GPAW calculations with PBE gave the substitution energy and density of states near the Fermi level of the 8 mercury-doped crystals set out in the table.

| crystal | crystal structure | defect | substitution energy (eV) | DOS within 0.4 eV of the Fermi level (states/eV per atom) |
|---|---|---|---|---|
| Ti4AlGeC2 | P-6m2 | Hg-doped, −1.2% biaxial strain in the (0001) plane, cell of 32 atoms | 0.651 | 0.42 |
| AlInBAs3 | P3m1 | Hg-doped, cell of 24 atoms | 0.717 | 0.11 |
| Ta2Ga3 | P4/m | Hg-doped, cell of 30 atoms | 0.729 | 0.44 |
| ZrAl3 | I4/mmm | Hg-doped, cell of 36 atoms | 0.954 | 0.40 |
| Mg3Au | P6_3/mmc | Hg-doped, cell of 32 atoms | 1.007 | 0.29 |
| InPt5As | P4/mmm | Hg-doped, cell of 28 atoms | 1.474 | 0.27 |
| TaNbAl6 | P4/mmm | Hg-doped, cell of 32 atoms | 1.508 | 0.20 |
| NbAl2Ni | I-4m2 | Hg-doped, cell of 36 atoms | 1.672 | 0.81 |

No obvious pattern links the density of states near the Fermi level of these crystals to their substitution energy. The substitution energy is highest for Hg-doped NbAl2Ni (1.672 eV) and lowest for Hg-doped Ti4AlGeC2 (0.651 eV). The energies listed are for neutral defects, referenced to the pure elements for the atoms added or removed.